The table below lists the outward shift of the neighbours and maximum shift of a host atom of 11 sulfur vacancies. All values were calculated with Stillinger-Weber using LAMMPS.

```
crystal,crystal structure,defect,mean outward shift of neighbours (Å),max. shift of a host atom (Å)
Cd5HgS6,P3m1,"S vacancy (site 1 of 6), cell of 35 atoms",0.00,0.00
Zn3Cd2Te2S3,R3m,"S vacancy (site 2 of 3), cell of 29 atoms",0.01,0.01
Zn3SeS2,C222_1,"S vacancy (site 2 of 2), cell of 23 atoms",0.01,0.02
Cd6SeS5,Cm,"S vacancy (site 2 of 5), cell of 35 atoms",0.02,0.04
Zn2Cd2SeS3,P3m1,"S vacancy (next to 4 Cd), cell of 31 atoms",-0.04,0.05
Zn6SeS5,P3m1,"S vacancy (site 4 of 5), cell of 35 atoms",-0.03,0.06
Zn3CdSe2S2,Cm,"S vacancy (next to 3 Cd and 1 Zn), +2.4% biaxial strain in the (11-20) plane, cell of 31 atoms",0.00,0.09
Zn3HgS4,Pm,"S vacancy (site 3 of 4), +2% biaxial strain in the (010) plane, cell of 31 atoms",0.07,0.09
ZnCd6S7,R3,"S vacancy (site 1 of 3), cell of 27 atoms",0.02,0.10
Zn3Cd2S5,R3m,"S vacancy (site 1 of 5), cell of 29 atoms",-0.09,0.12
ZnCd3S4,Cm,"S vacancy (site 1 of 4), cell of 31 atoms",0.05,0.12
```

No clear connection between the outward shift of the neighbours and the maximum shift of a host atom can be seen among the crystals listed. Of all the crystals listed, the S vacancy in Zn3HgS4 has the largest outward shift of the neighbours, at 0.07 Å. The smallest outward shift of the neighbours belongs to the S vacancy in Zn3Cd2S5, at −0.09 Å.